Effective electron mass and effective hole mass of crystals of two elements: calculated values

We calculated the effective electron mass and effective hole mass of 13 crystals of two elements with GLLB-SC, running GPAW 26.7.0, and the values are set out in the table below. Relaxation of the crystal structures had been carried out earlier, with PBEsol. Unlike the other columns, the mean atomic mass was not calculated but taken from the chemical formula.

\begin{tabular}{lrrr}
\hline
crystal & electron mass (mₑ) & mean atomic mass (u) & hole mass (mₑ) \\
\hline
OsP2 (Pnnm) & 0.64 & 84 & 0.4 \\
SiGe (zinc blende) & 0.27 & 50 & 0.2 \\
Al2O3 (R-3c) & 0.43 & 20 & 1.1 \\
Si3N4 (P6\_3/m) & 0.42 & 20 & 1.2 \\
SiGe (P3m1) & 0.24 & 50 & 0.2 \\
Cs3Sb (Fm-3m) & 0.46 & 130 & 1.0 \\
Li3Sb (Fm-3m) & 0.36 & 36 & 0.3 \\
TiO2 (I4\_1/amd) & 0.80 & 27 & 1.8 \\
SnO2 (rutile) & 0.25 & 50 & 1.8 \\
InP (zinc blende) & 0.08 & 73 & 0.2 \\
CsF (rock salt) & 0.44 & 76 & 2.7 \\
CO2 (Ima2) & 1.17 & 15 & 3.8 \\
Hf3N4 (I-43d) & 0.41 & 84 & 0.5 \\
\hline
\end{tabular}

The values of the effective electron mass spanned the range between InP, with 0.08 mₑ, and CO2, with 1.17 mₑ. Where the effective hole mass was larger, the effective electron mass was mostly larger too. One exception was SnO2: its effective hole mass was larger than that of OsP2 (1.8 mₑ against 0.4 mₑ), yet its effective electron mass, 0.25 mₑ, was smaller than the 0.64 mₑ of OsP2. The 4 crystals that contain oxygen had a mean effective electron mass of 0.66 mₑ, the others one of 0.37 mₑ.